## Point defects in crystals that contain tantalum compared by density of states near the Fermi level and maximum shift of a host atom

The following table brings together 14 point defects in crystals that contain tantalum, with density of states near the Fermi level and maximum shift of a host atom for each, as calculated with PBEsol in the program GPAW.

| crystal | crystal structure | defect | DOS within 0.4 eV of the Fermi level (states/eV per atom) | max. shift of a host atom (Å) |
|---|---|---|---|---|
| HfTi2TaSi8 | Pm | Si vacancy (site 2 of 8), cell of 23 atoms | 0.296 | 0.318 |
| TiTa2WSi4 | Pmm2 | Ta vacancy (next to 6 Si, 2 Ta and 4 W), cell of 31 atoms | 0.541 | 0.273 |
| Ti2TaNbAl12 | Pmmm | Al vacancy (site 1 of 6), cell of 31 atoms | 0.446 | 0.067 |
| Ta5Ge3 | I4/mcm | Ta vacancy (11-fold site), cell of 31 atoms | 0.361 | 0.331 |
| Ta | bcc | Ta interstitial, cell of 33 atoms | 1.022 | 0.589 |
| Ta6GeSn | Pm-3 | Ge vacancy, cell of 31 atoms | 0.990 | 0.065 |
| ZrTaC2 | R-3m | Zr vacancy, cell of 27 atoms | 0.229 | 0.077 |
| HfTa4C5 | C2/m | C vacancy (next to 6 Ta), cell of 29 atoms | 0.296 | 0.092 |
| Sc2Ta2Al3 | P6/mmm | Ta-on-Al antisite, cell of 28 atoms | 0.667 | 0.038 |
| TaNbC | P3m1 | Ta interstitial, cell of 28 atoms | 0.388 | 2.088 |
| Ta3NbC4 | I4/mmm | Nb vacancy, cell of 31 atoms | 0.306 | 0.079 |
| Ta2NbSi6 | C222 | Ta-on-Si antisite (next to 3 Nb, 9 Si and 2 Ta), cell of 36 atoms | 0.334 | 0.108 |
| TaNb3C4 | P-6m2 | B interstitial, cell of 33 atoms | 0.348 | 0.577 |
| TaSi5Ge6 | P-4m2 | Ta interstitial, cell of 25 atoms | 0.372 | 0.195 |

The maximum shift of a host atom spans a range from 0.038 Å for the Ta-on-Al antisite in Sc2Ta2Al3 up to 2.088 Å for the Ta interstitial in TaNbC. In this set of crystals, the maximum shift of a host atom does not appear to depend in any clear way on the density of states near the Fermi level.